For 12 crystals that contain tungsten, minimum optical phonon frequency, maximum zone-centre phonon frequency without LO shift and mean nearest-neighbour distance were computed using SevenNet-0 in SevenNet, and the results are collected below. Mean atomic masses come from the formulas, not from the calculations.

```
crystal,min. optical phonon at Γ (cm⁻¹),"max. phonon at Γ, no LO shift (cm⁻¹)",mean atomic mass (u),mean nearest-neighbour distance (Å)
TaNbW2 (Heusler),25,153,160.38,2.81
ReW7 (C2/m),57,134,184.14,2.73
TaW2 (Fmmm),62,162,182.88,2.72
Al3W (I4/mmm),99,249,66.20,2.69
Co2NiW3 (P-3m1),56,257,121.35,2.50
PdWGe (P-62m),-81,273,120.96,2.49
WMoN2 (P-3m1),74,716,76.95,2.19
WMo3N4 (P-6m2),53,568,65.96,2.17
ZrAlW2C4 (C2/m),-114,670,66.74,2.16
Ti2CrWN4 (P-3m1),-80,743,48.45,2.12
NbAgWO6 (R3),31,938,53.40,1.96
W2MoO9 (Cmmm),-226,935,50.64,1.93
```

Sorting by mean nearest-neighbour distance puts the crystals roughly, but not strictly, in order of falling maximum zone-centre phonon frequency without LO shift. Not every pair fits. TaNbW2 has 2.81 Å for the mean nearest-neighbour distance and ReW7 has 2.73 Å, but the maximum zone-centre phonon frequency without LO shift of TaNbW2 (153 cm⁻¹) is higher than that of ReW7 (134 cm⁻¹). Of all entries, NbAgWO6 has the highest maximum zone-centre phonon frequency without LO shift (938 cm⁻¹) and ReW7 the lowest (134 cm⁻¹). In the phonon table, a negative frequency stands for an imaginary one. Any such entry means the structure is not stable in this form. Calculations of this kind do not show whether all of these crystals can be made. Some exist only on paper.